## Calculated density, volume per atom and formation energy of crystals that contain tantalum

Using the unnamed code at the r2SCAN level, the density, volume per atom and formation energy were computed for 11 crystals that contain tantalum, and the table below reports them. The mean atomic mass is taken from the chemical formula and does not depend on the calculations.

```
crystal,structure,density (g/cm³),volume per atom (Å³),formation energy (eV/atom),mean atomic mass (u)
Zr2Hf2TaNbN6,Amm2,10.82,11.48,-1.6384,75
Ta3Si,P4_2/n,14.12,16.78,-0.4773,143
TaW3Mo,Fmm2,16.98,16.20,-0.0527,166
Ta5C2N3,R-3m,14.82,10.88,-0.9181,97
Ta2Cl,C2/m,12.27,17.93,-0.1243,132
Ta4CN,P2_1/m,15.28,13.58,-0.8298,125
Ta2NbCo2Cu,I4/mmm,12.42,14.17,0.0541,106
Ta3NbC2,P3m1,13.15,13.88,-0.7049,110
TaNb2C3,P-6m2,9.64,11.57,-0.2703,67
TaW5Mo2,I4/mmm,16.71,16.05,-0.0497,162
Ta2VC3,P-3m1,11.91,10.43,-0.6638,75
```

As a broad tendency, the crystals with a higher mean atomic mass are also the ones with a larger volume per atom, though not in every case. The comparison between TaW3Mo and Ta2Cl departs from this pattern, since TaW3Mo has the higher mean atomic mass, 166 u against 132 u, while its volume per atom is smaller, 16.20 Å³ against 17.93 Å³.

For the 5 entries that contain carbon, the volume per atom averages 12.07 Å³, compared with 15.44 Å³ for all other entries. Among all entries, Ta2Cl shows the largest volume per atom and Ta2VC3 the smallest volume per atom, with values of 17.93 Å³ and 10.43 Å³ respectively.